The mean nearest-neighbour distance and density shown in the table for 10 crystals of space group P6_3mc that contain selenium are not measured but computed, using PET-MAD-S 1.6+D3(BJ) as implemented in UPET 0.3.1. The mean atomic mass requires no calculation of the crystal at all, since it follows from the formula.

| crystal | mean nearest-neighbour distance (Å) | mean atomic mass (u) | density (g/cm³) |
|---|---|---|---|
| WTeSe | 2.60 | 130.1 | 9.47 |
| Ta3SeI7 | 2.74 | 137.3 | 7.40 |
| Hg3AsSe4I | 2.58 | 124.4 | 7.13 |
| BiSeCl | 2.87 | 107.8 | 6.07 |
| Cd4Te3Se | 2.72 | 113.9 | 5.74 |
| ZnSe | 2.44 | 72.2 | 5.36 |
| GaInSe2 | 2.56 | 85.6 | 5.29 |
| SnSeS | 2.63 | 76.6 | 5.21 |
| Ga2SeS | 2.39 | 62.6 | 4.55 |
| AlSe | 2.45 | 53.0 | 3.54 |

A general trend links the two properties, in that a higher mean atomic mass usually comes with a larger mean nearest-neighbour distance. Compare WTeSe with BiSeCl: WTeSe has the higher mean atomic mass, 130.1 u against 107.8 u, while its mean nearest-neighbour distance of 2.60 Å is smaller than the 2.87 Å of BiSeCl. The two ends of the table in mean nearest-neighbour distance are BiSeCl, with 2.87 Å, and Ga2SeS, with 2.39 Å, the former having the largest mean nearest-neighbour distance and the latter the smallest mean nearest-neighbour distance.